# The Fermi velocity and density of crystals of two elements

We calculated the Fermi velocity and density of 11 crystals of two elements. The calculations used TPSS and were run in VASP.

```
crystal           mean Fermi velocity (×10⁵ m/s)  density (g/cm³)
AlAg (WC type)                              10.1              6.8
TlAs2 (P6/mmm)                               9.9              8.5
ReO3 (ReO3 type)                             8.5              7.1
PdSn (CsCl type)                             8.3             10.1
LaSe (rock salt)                             6.8              6.4
PdSn (R-3m)                                  6.8              9.9
LiAl (Fd-3m)                                 5.5              1.8
TaNb (P4/mmm)                                5.5             12.4
RuSi (P6_3/mmc)                              4.5              6.4
TiAu (CsCl type)                             3.0             11.8
NbAs (NiAs type)                             3.0              7.9
```

The data give no clear trend between the Fermi velocity and the density. The density is highest for TaNb (12.4 g/cm³) and lowest for LiAl (1.8 g/cm³).